For 9 crystals that contain palladium, the density and phonon-limited resistivity at 300 K were calculated with PBEsol in the unnamed plane-wave code. The values are given below.

```
crystal    structure  density (g/cm³)  resistivity from phonons at 300 K (μΩ cm)
AuPd          P4/mmm           16.028                                          3
In4NiPd       P4/mmm            8.508                                          6
PdRu          P4/nmm           12.348                                          9
AuPd3         I4/mmm           14.161                                         10
PdRhO2          R-3m            8.487                                         10
Li2PdH2       I4/mmm            4.245                                         11
AlPd           P2_13            7.764                                         14
Na2PdH2       I4/mmm            3.674                                         18
SrCuPdGe2      I-4m2            7.131                                         24
```

A higher phonon-limited resistivity at 300 K tends to go with a lower density, though not in every case. Against the tendency, the density of AuPd3 is higher than that of In4NiPd (14.161 g/cm³ against 8.508 g/cm³), although AuPd3 has the higher phonon-limited resistivity at 300 K (10 μΩ cm against 6 μΩ cm). The highest phonon-limited resistivity at 300 K in the table is found for SrCuPdGe2 (24 μΩ cm), the lowest for AuPd (3 μΩ cm).